# A table of volume per atom and density for crystals of space group Amm2

Using MACE 0.3.16 with MACE-MPA-0, the volume per atom and density were calculated for 9 crystals of space group Amm2. The table below shows what came out. The column with the mean atomic mass is different from the others, because it depends only on the formula and not on any calculation.

```
crystal	volume per atom (Å³)	density (g/cm³)	mean atomic mass (u)
Fe3Pt2Re3	13.8	16.738	139.54
GaFe4Os2Sn	13.8	11.949	99.03
Al3NiPtRh	13.5	8.997	72.94
PbTiO3	13.1	7.677	60.61
Ti3CdNi3Si2	14.1	6.405	54.25
Ba2LaNbO6	18.4	5.442	60.25
BaCaZrNbO6	14.4	5.276	45.75
AlGaIn2Sb3As	31.4	5.061	95.82
Sc2InN3	13.9	4.908	41.13
```

Comparing any two crystals in the table, the one with the higher density will usually have the smaller volume per atom. This is a general pattern rather than a rule without exceptions. Ba2LaNbO6 does not follow this pattern. Its density of 5.442 g/cm³ is higher than the 4.908 g/cm³ of Sc2InN3, yet its volume per atom, 18.4 Å³, is larger than that of Sc2InN3 (13.9 Å³). Why is Ba2LaNbO6 the denser of the two, even though its volume per atom is larger? The answer is the mass of its atoms. On average they weigh 60.25 u, against 41.13 u for Sc2InN3. Density is the mean atomic mass divided by the volume per atom, so the heavier atoms more than make up for the extra room. The crystal with the largest volume per atom is AlGaIn2Sb3As (31.4 Å³), and the one with the smallest volume per atom is PbTiO3 (13.1 Å³). One point to remember is that some of these crystals exist only on paper. Calculations of this kind do not show whether they can all be made.